**Band gap, volume per atom and effective electron mass of crystals that contain silicon**

For 6 crystals that contain silicon, the table gives the band gap, volume per atom and effective electron mass as calculated with r2SCAN+rVV10 using the unnamed plane-wave code. The mean atomic mass is derived from the formula alone.

| crystal | band gap (eV) | mean atomic mass (u) | volume per atom (Å³) | electron mass (mₑ) |
|---|---|---|---|---|
| TiSi3Sn2O12 (P2) | 4.0 | 31.20 | 14.3 | 0.78 |
| ZrSi3O8 (P3m1) | 4.9 | 25.29 | 19.7 | 0.73 |
| Si3N4 (P6_3/m) | 5.0 | 20.04 | 10.4 | 0.49 |
| CaCdSi2O6 (C2/c) | 4.3 | 30.47 | 12.0 | 0.43 |
| Si3Ge3N8 (Cc) | 4.1 | 29.59 | 11.3 | 0.38 |
| HfSiSn2O8 (P2) | 3.3 | 47.67 | 10.8 | 0.34 |

In most cases, a crystal with a higher mean atomic mass has a smaller band gap. Compared with Si3Ge3N8, CaCdSi2O6 has the higher mean atomic mass (30.47 u against 29.59 u) and still the larger band gap (4.3 eV against 4.1 eV). The largest band gap is found for Si3N4 and the smallest for HfSiSn2O8, with 5.0 eV and 3.3 eV.